### Mean nearest-neighbour distance, transverse speed of sound and elastic constant C44 for a set of crystals that contain arsenic

The values of mean nearest-neighbour distance, transverse speed of sound and elastic constant C44 in this table are calculated, not measured. They come from CHGNet 0.3.0 runs in the chgnet package for 7 crystals that contain arsenic.

| crystal | mean nearest-neighbour distance (Å) | transverse speed of sound (km/s) | C44 (GPa) |
|---|---|---|---|
| BaCd2As2 (P-3m1) | 2.908 | 0.84 | 6 |
| LiZnAs (half-Heusler) | 2.588 | 1.16 | 3 |
| GaAlAs2 (P-4m2) | 2.484 | 1.55 | 16 |
| AlAs (zinc blende) | 2.483 | 1.27 | 9 |
| AlAs (wurtzite) | 2.480 | 1.83 | 14 |
| MgBe2As2 (P-3m1) | 2.363 | 1.79 | 5 |
| Ga4As3N (P-43m) | 2.211 | 1.39 | 14 |

BaCd2As2 has the largest mean nearest-neighbour distance in the table, at 2.908 Å. Ga4As3N has the smallest, at 2.211 Å. A higher transverse speed of sound usually goes with a smaller mean nearest-neighbour distance here. This is a tendency, not a strict rule. AlAs (wurtzite) has a higher transverse speed of sound than Ga4As3N, at 1.83 km/s against 1.39 km/s. Yet its mean nearest-neighbour distance is larger, at 2.480 Å against 2.211 Å.